### Results for films with (11-20) faces that contain sulfur: ionisation energy, mean nearest-neighbour distance and electron affinity

We calculated the ionisation energy, mean nearest-neighbour distance and electron affinity of 19 films with (11-20) faces that contain sulfur with r2SCAN, using VASP 6.6.1. The results are collected in the table.

```
crystal           crystal structure   film  ionisation energy (eV)  mean nearest-neighbour distance (Å)  electron affinity (eV)
MnZnS2(11-20)                  P3m1  7.7 Å                   5.421                                 2.31                    3.83
NaS(11-20)                 P6_3/mmc  8.9 Å                   4.191                                 2.45                    2.40
ZnHgSeS(11-20)                 P3m1  4.1 Å                   6.202                                 2.34                    3.78
NaLuS2(11-20)                  R-3m  3.9 Å                   5.996                                 2.58                    2.43
ZnS(11-20)                      R3m  5.7 Å                   6.377                                 2.27                    3.21
NaYbS2(11-20)                  R-3m  5.8 Å                   4.800                                 2.64                    2.61
Cd4Te2SeS(11-20)                R3m  4.4 Å                   5.838                                 2.61                    3.47
Sn3TeSeS(11-20)                P3m1  4.2 Å                   4.939                                 2.73                    3.60
Pb3Se2S(11-20)                P-3m1  6.4 Å                   4.400                                 2.85                    4.32
Ca3SeS2(11-20)                P-6m2  8.0 Å                   4.824                                 2.73                    2.11
MgCdS2(11-20)                   R3m  4.1 Å                   6.658                                 2.39                    3.38
MgS2(11-20)                    R-3m  3.9 Å                   5.906                                 2.20                    3.79
PbS(11-20)                   P6_3mc  4.1 Å                   5.030                                 2.68                    2.91
ZnHgS2(11-20)                   R3m  5.9 Å                   6.075                                 2.33                    4.17
MgZnSeS(11-20)                 P3m1  4.0 Å                   6.524                                 2.34                    2.98
Li2S(11-20)                P6_3/mmc  5.8 Å                   5.243                                 2.30                    1.68
CdS(11-20)                 wurtzite  4.1 Å                   6.411                                 2.47                    3.65
CsLuS2(11-20)                  R-3m  4.0 Å                   5.206                                 2.82                    1.82
Pb5Se2S3(11-20)                R-3m  6.3 Å                   4.314                                 2.76                    4.23
```

- Sorting the crystals by ionisation energy did not bring the electron affinity into any clear order.
- The electron affinity was largest for Pb3Se2S(11-20) (4.32 eV) and smallest for Li2S(11-20) (1.68 eV).
- For the 3 crystals that contain sodium, the mean electron affinity came to 2.48 eV, compared with 3.31 eV for the others.
- The ionisation energy hardly separated NaLuS2(11-20) (5.996 eV) from MgS2(11-20) (5.906 eV). The electron affinity did: 2.43 eV for NaLuS2(11-20), 3.79 eV for MgS2(11-20).